**Lutetium-doped crystals: change in volume per atom and distance to the site's neighbours**

For 9 lutetium-doped crystals the table gives change in volume per atom and distance to the site's neighbours, each value calculated at the PBEsol level with the unnamed plane-wave code.

```
crystal,crystal structure,defect,change in volume (%),mean distance to neighbours (Å)
LaAlO3,R-3c,"Lu-doped, cell of 40 atoms",-0.7,2.64
Cu2ZnSnS4,I-4,"Lu-doped, cell of 32 atoms",0.4,2.52
InP,zinc blende,"Lu-doped, cell of 32 atoms",0.8,2.62
NbN,WC type,"Lu-doped, cell of 36 atoms",0.9,2.29
CdS,wurtzite,"Lu-doped, cell of 36 atoms",1.6,2.54
Au5Sn,R32,"Lu-doped, cell of 24 atoms",1.7,2.97
TiN,rock salt,"Lu-doped, cell of 32 atoms",2.3,2.19
IrO2,P4_2/mnm,"Lu-doped, cell of 24 atoms",3.6,2.11
TiO2,P4_2/mnm,"Lu-doped, cell of 24 atoms",4.9,2.15
```

If you sort by distance to the site's neighbours, the changes in volume per atom tend to drop as you go, so a larger distance to the site's neighbours mostly goes with a smaller change in volume per atom. Compare Lu-doped Au5Sn with Lu-doped Cu2ZnSnS4. The distance to the site's neighbours is larger for Lu-doped Au5Sn (2.97 Å against 2.52 Å), but the change in volume per atom of Lu-doped Au5Sn is larger (1.7 % against 0.4 %).